## On the Poisson's ratio, density and longitudinal speed of sound of crystals of space group P4/mmm

The table lists the Poisson's ratio, density and longitudinal speed of sound of 6 crystals of space group P4/mmm, calculated with PET-OMat-S in UPET. The mean atomic mass was derived from the formula rather than computed.

```
crystal   Poisson's ratio  density (g/cm³)  longitudinal speed of sound (km/s)  mean atomic mass (u)
Ti2MnIr            0.2927             10.1                                 5.7                    86
Re3MoO12           0.2936              6.4                                 7.6                    53
Co2Cu2N            0.3334              7.9                                 5.7                    52
Al2CuRh            0.3358              6.8                                 5.7                    55
Fe3Co4Pt           0.3363             10.4                                 5.2                    75
MnCuTe2            0.3398              7.0                                 3.4                    93
```

Where the longitudinal speed of sound was higher, the Poisson's ratio was usually lower. This did not hold for Re3MoO12 and Ti2MnIr. Re3MoO12 had a higher longitudinal speed of sound (7.6 km/s, against 5.7 km/s for Ti2MnIr), and yet its Poisson's ratio was higher: 0.2936 against 0.2927. Taken as a group, the 3 crystals that contain copper averaged 4.9 km/s in longitudinal speed of sound, the remaining ones 6.2 km/s.